**Calculated surface energy and mean nearest-neighbour distance of films that contain tungsten**

For 9 films that contain tungsten, the surface energy and mean nearest-neighbour distance were calculated with PET-OMat-S, using UPET. The values are given in the table below.

| crystal | crystal structure | film | surface energy (J/m²) | mean nearest-neighbour distance (Å) |
|---|---|---|---|---|
| W3Mo2(010) | Fmmm | 6.8 Å | 3.1 | 2.68 |
| WMo3(110) | Cmme | 3.9 Å | 3.0 | 2.47 |
| NbW2(010) | Fmmm | 6.8 Å | 2.9 | 2.73 |
| TaW3(110) | Fm-3m | 4.5 Å | 2.9 | 2.60 |
| VCo2WSi2(010) | Pmc2_1 | 6.8 Å | 2.8 | 2.34 |
| Ni4W(110) | I4/m | 12.0 Å | 2.6 | 2.51 |
| TiWPC(11-20) | R3m | 9.4 Å | 1.9 | 2.19 |
| TaWN2(11-20) | P3m1 | 6.1 Å | 1.0 | 1.99 |
| BaWO4(110) | I4_1/amd | 5.7 Å | 0.4 | 1.96 |

A higher surface energy tends to go with a larger mean nearest-neighbour distance in this table. This does not hold for WMo3(110) and NbW2(010). The surface energy of WMo3(110) is higher (3.0 J/m² against 2.9 J/m²), but its mean nearest-neighbour distance is smaller (2.47 Å against 2.73 Å). In this set, the surface energy is highest for W3Mo2(010) and lowest for BaWO4(110), with values of 3.1 J/m² and 0.4 J/m².